# Change in volume per atom and distance to the site's neighbours of point defects in crystals that contain nitrogen

This entry collects change in volume per atom and distance to the site's neighbours for 11 point defects in crystals that contain nitrogen. None of the values is measured: I calculated all of them in UPET 0.3.1 with PET-OMat-S.

```
crystal    crystal structure                      defect  change in volume (%)  mean distance to neighbours (Å)
InAlN2                  P3m1                     5.56% C                 0.803                           2.0589
Al2GaInN4                 Cm                      25% Mg                 2.895                           2.0726
Mg2SiSnN4                I-4  Ge-doped, cell of 32 atoms                 1.343                           1.8854
AlIn2N3                 P3m1  Ga-doped, cell of 24 atoms                 0.794                           2.0668
Ti4AlCN2                P3m1                    12.5% Mn                -1.010                           2.0914
HfTiN2                P4/mmm                     6.25% P                 3.382                           2.4002
Zr4CN3                  Pmmm   B-doped, cell of 32 atoms                 0.709                           2.3301
HfNbN2                 P-3m1  Bi-doped, cell of 32 atoms                 2.894                           2.4244
Al3In2N5                R-3m  Sc-doped, cell of 40 atoms                -0.752                           2.2637
HfMoN2                 P-6m2                      25% Zr                 0.432                           2.2812
Ge3N4                  Fd-3m  Zr-doped, cell of 28 atoms                 3.275                           2.1521
```

Sorting the crystals by distance to the site's neighbours brings no clear order into their change in volume per atom. Compare Al2GaInN4 with 25% Mg and Ti4AlCN2 with 12.5% Mn: similar distance to the site's neighbours, 2.0726 Å and 2.0914 Å, but distinctly different change in volume per atom, 2.895 % and -1.010 %. The largest distance to the site's neighbours in the table belongs to Bi-doped HfNbN2 (2.4244 Å), the smallest to Ge-doped Mg2SiSnN4 (1.8854 Å).